I ran PBE calculations in GPAW 26.7.0 for 10 films that contain sulfur. The table gives their electron affinity, band gap and ionisation energy. I took structures that had already been relaxed with PBEsol.

```
crystal           crystal structure   film  electron affinity (eV)  band gap (eV)  ionisation energy (eV)
ZrTiS4(010)                  P2_1/m  7.3 Å                     5.0           0.97                   5.986
Zn5SeS4(010)                     Cm  5.7 Å                     3.6           2.34                   5.924
Mg4TeSeS2(11-20)               P3m1  8.4 Å                     3.4           2.50                   5.880
BiSI(010)                      Pnma  8.3 Å                     3.8           1.92                   5.728
ZnGaPS(11-20)                   R3m  5.7 Å                     4.5           1.21                   5.697
ScAgS2(11-20)                   R3m  7.4 Å                     4.0           1.66                   5.661
GaCuSeS(010)                     Cc  7.7 Å                     3.9           1.32                   5.225
In2CS(11-20)                    R3m  3.8 Å                     4.1           1.05                   5.160
Cd2SeS(11-20)                  R-3m  7.8 Å                     4.9           0.17                   5.074
Ge3TeSeS(11-20)                P3m1  9.9 Å                     4.1           0.58                   4.682
```

Electron affinity and band gap mostly move in opposite directions. Where the electron affinity is larger, the band gap is usually smaller. ZnGaPS(11-20) is one case that doesn't fit. Its electron affinity of 4.5 eV is larger than the 4.1 eV of Ge3TeSeS(11-20). Its band gap of 1.21 eV is larger than the 0.58 eV of Ge3TeSeS(11-20).